This table reports calculated density, formation energy and mean nearest-neighbour distance for 10 crystals of three elements. The calculations were made with PET-OMat-S in UPET 0.3.1.

```
crystal    structure  density (g/cm³)  formation energy (eV/atom)  mean nearest-neighbour distance (Å)
GaIn5N6         P3m1             6.55                      −0.021                                 2.13
Rb2PdC2        P-3m1             3.66                      −0.032                                 2.19
Ga2TeS2       I4_1md             4.07                      −0.572                                 2.38
NaCu4S3       P4/mmm             4.71                      −0.355                                 2.44
Al5In3As8         Cm             4.37                      −0.373                                 2.51
CoNiGe2       P4/mmm             8.51                      −0.032                                 2.55
ZrHf7Si8        Cmmm             9.10                      −0.467                                 2.71
Cd3Te2Se          Cm             5.44                      −0.505                                 2.76
K4ZnAs2         R-3m             2.35                      −0.460                                 2.95
Na3LiI4         R-3m             3.68                      −1.351                                 3.18
```

At −0.021 eV/atom, the formation energy of GaIn5N6 is the highest in the set. The lowest formation energy belongs to Na3LiI4, with −1.351 eV/atom. As a tendency, the formation energy and the mean nearest-neighbour distance run in opposite directions: the crystals whose formation energy is higher mostly have a mean nearest-neighbour distance that is smaller. The tendency does not hold for CoNiGe2 and Ga2TeS2. The formation energy is −0.032 eV/atom for CoNiGe2 and −0.572 eV/atom for Ga2TeS2, so it is higher for CoNiGe2, whereas the mean nearest-neighbour distance of CoNiGe2 (2.55 Å) is larger than that of Ga2TeS2 (2.38 Å).